The 9 crystals of space group Pmm2 that contain bismuth in the table are listed with their formation energy and mean nearest-neighbour distance. These were obtained from calculations with MACE-MPA-0 in MACE.

```
crystal	formation energy (eV/atom)	mean nearest-neighbour distance (Å)
Ca2NbBiO6	-2.47	2.070
Ba2NbBiO6	-2.51	2.157
ScBiO3	-2.37	2.153
LaAuBiSb	-0.72	3.125
Sc3Ge2BiTe4Se4	-0.79	2.769
K2La2BiSb	-0.47	3.363
Ga4BiSb3	-0.12	2.695
AlAg6Bi	0.02	2.889
Sr2NbBiO6	-2.51	2.113
```

- Of the crystals in the table, 4 contain oxygen. Their mean formation energy is −2.46 eV/atom, against −0.42 eV/atom for the remaining ones.
- A larger mean nearest-neighbour distance generally goes with a higher formation energy.
- Compare LaAuBiSb with Ga4BiSb3: the mean nearest-neighbour distance is 3.125 Å and 2.695 Å, so LaAuBiSb has the larger mean nearest-neighbour distance. The formation energy of LaAuBiSb (−0.72 eV/atom) is nevertheless lower than that of Ga4BiSb3 (−0.12 eV/atom).